For each of 14 films with (11-20) faces, the table gives electron affinity, minimum direct gap and ionisation energy. Values are results of WC calculations carried out with SIESTA 5.4.2. The input structures were relaxed with PBEsol prior to this work.

| crystal | crystal structure | film | electron affinity (eV) | minimum direct gap (eV) | ionisation energy (eV) |
|---|---|---|---|---|---|
| Y2ScAlO6(11-20) | P-6m2 | 3.5 Å | 2.00 | 3.8 | 5.79 |
| Li3AgPCl(11-20) | R3m | 7.1 Å | 2.43 | 1.9 | 4.26 |
| Mg2Zn3S5(11-20) | R3m | 5.8 Å | 3.01 | 3.1 | 6.11 |
| AlGaSbAs(11-20) | P3m1 | 4.2 Å | 3.67 | 1.7 | 5.28 |
| GaAs(11-20) | wurtzite | 8.0 Å | 3.70 | 1.7 | 5.17 |
| Al4C3(11-20) | R-3m | 8.3 Å | 3.79 | 1.2 | 4.72 |
| GaIn2SbAs2(11-20) | P3m1 | 8.6 Å | 3.81 | 1.0 | 4.77 |
| GaAlAs2(11-20) | P3m1 | 8.0 Å | 3.83 | 1.7 | 5.29 |
| Ga3AlAs4(11-20) | P3m1 | 10.0 Å | 3.85 | 1.5 | 5.16 |
| MgCd4Te2Se3(11-20) | R3m | 8.8 Å | 3.96 | 1.7 | 5.65 |
| LiNbO3(11-20) | R3c | 7.7 Å | 4.26 | 2.8 | 7.06 |
| CdSiN2(11-20) | R3m | 4.7 Å | 4.55 | 0.9 | 5.08 |
| Ga5As4P(11-20) | R3m | 6.0 Å | 4.79 | 0.5 | 5.01 |
| ZrHgS3(11-20) | R-3c | 13.2 Å | 5.17 | 0.9 | 6.11 |

A larger electron affinity mostly goes with a smaller minimum direct gap in this set. A counterexample is LiNbO3(11-20) against Al4C3(11-20): its electron affinity is larger (4.26 eV against 3.79 eV), but its minimum direct gap of 2.8 eV is larger than the 1.2 eV of Al4C3(11-20). The same inconsistency appears for MgCd4Te2Se3(11-20) relative to GaIn2SbAs2(11-20). MgCd4Te2Se3(11-20) has the larger electron affinity (3.96 eV vs. 3.81 eV), whereas its minimum direct gap is larger (1.7 eV vs. 1.0 eV). The electron affinity ranges from 2.00 eV for Y2ScAlO6(11-20) to 5.17 eV for ZrHgS3(11-20).